### Computed defect formation energy and maximum gap near the Fermi level of point defects in crystals that contain selenium

The following defect formation energy and maximum gap near the Fermi level values were obtained from VASP calculations with PBE+D3(BJ). The set comprised 15 point defects in crystals that contain selenium.

| crystal | crystal structure | defect | defect formation energy (eV) | max. gap near the Fermi level (eV) |
|---|---|---|---|---|
| Bi2SeO5 | Aem2 | O vacancy (site 4 of 6), cell of 31 atoms | 2.6 | 1.556 |
| BiSeI | Pnma | I vacancy, cell of 23 atoms | 2.4 | 1.049 |
| Al4Se3S | P3m1 | Cu interstitial, cell of 33 atoms | 1.0 | 0.726 |
| Al2TeSe | R3m | Al interstitial, cell of 53 atoms | 1.6 | 0.690 |
| W2Mo2Se5S3 | Pm | Cu interstitial, cell of 25 atoms | 1.6 | 0.592 |
| W2Se3S | C2/m | S vacancy, cell of 23 atoms | 3.7 | 0.564 |
| GaInSe2 | P6_3mc | Ga-on-In antisite, cell of 32 atoms | -0.2 | 0.406 |
| MoSeS | P3m1 | Se vacancy (site 2 of 4), cell of 35 atoms | 2.8 | 0.372 |
| GaSe | P6_3/mmc | Se vacancy, cell of 31 atoms | 2.9 | 0.348 |
| Ga8Se5S3 | Cm | Se vacancy (site 2 of 5), cell of 31 atoms | 2.8 | 0.330 |
| GaIn3Se4 | P3m1 | Ga-on-In antisite (site 3 of 3), cell of 32 atoms | -0.1 | 0.309 |
| BiSb3Te3Se3 | Pm | Se-on-Te antisite (next to 2 Bi and 1 Sb), cell of 40 atoms | -0.2 | 0.261 |
| W3MoSe8 | P-6m2 | Cu interstitial, cell of 37 atoms | 2.0 | 0.243 |
| TeSe | P3_221 | Se vacancy, cell of 23 atoms | 0.9 | 0.228 |
| WSeS | P-6m2 | Se-on-W antisite (next to 6 Se), cell of 24 atoms | 5.2 | 0.228 |

Across these crystals, the defect formation energy gave no useful indication of the maximum gap near the Fermi level. The 4 crystals that contain tungsten had a mean defect formation energy of 3.1 eV, the others one of 1.5 eV.

Each defect was neutral, and the pure elements served as the reservoir for exchanged atoms in the energies.